Overview of the calculated bulk modulus and Poisson's ratio of crystals that contain tantalum

Listed below are the bulk modulus and Poisson's ratio of 13 crystals that contain tantalum, as calculated with MACE-MPA-0 in MACE. The mean atomic mass listed in the table is obtained from the formula alone, not from the calculations.

```
crystal	structure	mean atomic mass (u)	bulk modulus (GPa)	Poisson's ratio
Li2TaPO6	R3	32.2	157.27	0.19
Li4TaNb2BiO12	R3	39.8	99.37	0.24
TaFeO4	I-4m2	50.1	167.33	0.34
Ba2TiTaO6	Fm-3m	59.9	153.50	0.26
TiTaAl2	C2/m	70.7	152.88	0.31
TaAlMoC	P-6m2	79.0	184.76	0.27
Ta3Nb4P7	C2/m	80.8	177.01	0.31
ZrTa2N3	C2/m	82.5	303.83	0.40
TaMoAs4	P2/m	96.1	149.68	0.26
TaNbCoRu5	Immm	104.8	259.47	0.33
TaVMo	P3m1	109.3	241.67	0.38
TiTa2Ru3	P4/mmm	118.8	220.67	0.36
TaW2	I4/mmm	182.9	326.34	0.33
```

A broad positive relation between Poisson's ratio and bulk modulus is seen: the crystals with a higher Poisson's ratio mostly show a higher bulk modulus. Counter to the trend, TaVMo shows a bulk modulus of 241.67 GPa, which is lower than the 326.34 GPa found for TaW2, even though TaVMo has the higher Poisson's ratio (0.38 against 0.33). Averaged over the 4 crystals that contain oxygen, the bulk modulus is 144.37 GPa. For the other crystals, the average is 224.03 GPa.